# Maximum zone-centre phonon frequency without LO shift, volume per atom and minimum optical phonon frequency for crystals of space group P6/mmm

The table lists maximum zone-centre phonon frequency without LO shift, volume per atom and minimum optical phonon frequency for 7 crystals of space group P6/mmm, calculated with LDA in GPAW 26.7.0.

| crystal | max. phonon at Γ, no LO shift (cm⁻¹) | volume per atom (Å³) | min. optical phonon at Γ (cm⁻¹) |
|---|---|---|---|
| InAu | 172 | 21.82 | -31 |
| InAg | 194 | 21.29 | 45 |
| SrCu5 | 268 | 14.81 | 85 |
| RbLi4La | 313 | 33.03 | 41 |
| ScB2 | 801 | 9.56 | 436 |
| HfB2 | 837 | 9.53 | 458 |
| AlB2 | 1007 | 8.24 | 305 |

As volume per atom rises, minimum optical phonon frequency mostly falls. Against this tendency, the volume per atom of RbLi4La exceeds that of InAu (33.03 Å³ against 21.82 Å³), while its minimum optical phonon frequency is higher: 41 cm⁻¹ against -31 cm⁻¹.

Of all entries, RbLi4La has the largest volume per atom (33.03 Å³) and AlB2 the smallest (8.24 Å³). Averaged over the 3 crystals that contain boron, the volume per atom is 9.11 Å³. Over the remaining crystals it is 22.74 Å³. A negative entry stands for an imaginary frequency. Such a mode means that the structure is not stable as given.